The minimum direct gap and effective electron mass shown here for 16 crystals that contain yttrium come from PBEsol calculations run in GPAW 26.7.0. Before these calculations, all structures were relaxed with PBE.

| crystal | structure | minimum direct gap (eV) | electron mass (mₑ) |
|---|---|---|---|
| Li4Y3GaSe8 | R3m | 0.629 | 0.34 |
| Y3Al3In2N8 | Cm | 1.427 | 0.24 |
| YGa2InO6 | Cm | 1.859 | 0.25 |
| YGaN2 | Cm | 1.892 | 0.28 |
| YAl4N5 | I4/m | 2.673 | 0.40 |
| BaCaYTaO6 | F-43m | 3.301 | 0.59 |
| LaYBr3Cl3 | P-6 | 3.355 | 2.29 |
| YInSi2O7 | C2 | 3.403 | 0.46 |
| LaYGa2O6 | R32 | 3.435 | 0.48 |
| LaYAl2O6 | P-3m1 | 3.543 | 0.39 |
| Cs2YAgCl6 | Fm-3m | 3.976 | 0.39 |
| Y2SiGeO7 | Cm | 4.319 | 0.47 |
| LaYAl2O6 | R32 | 4.530 | 1.29 |
| LuYSi2O7 | C2 | 4.625 | 0.48 |
| YAlSi2O7 | C2 | 4.734 | 0.48 |
| Cs2NaYCl6 | Fm-3m | 5.008 | 1.62 |

With 2.29 mₑ, LaYBr3Cl3 has the largest effective electron mass listed, while Y3Al3In2N8 has the smallest at 0.24 mₑ. As a rule, a larger effective electron mass goes with a larger minimum direct gap in this table, though not in every case.

One exception is BaCaYTaO6: its effective electron mass is larger than that of Cs2YAgCl6 (0.59 mₑ against 0.39 mₑ), yet its minimum direct gap is smaller (3.301 eV against 3.976 eV). Effective electron mass averages 1.43 mₑ among the 3 crystals that contain chlorine and 0.47 mₑ among the others.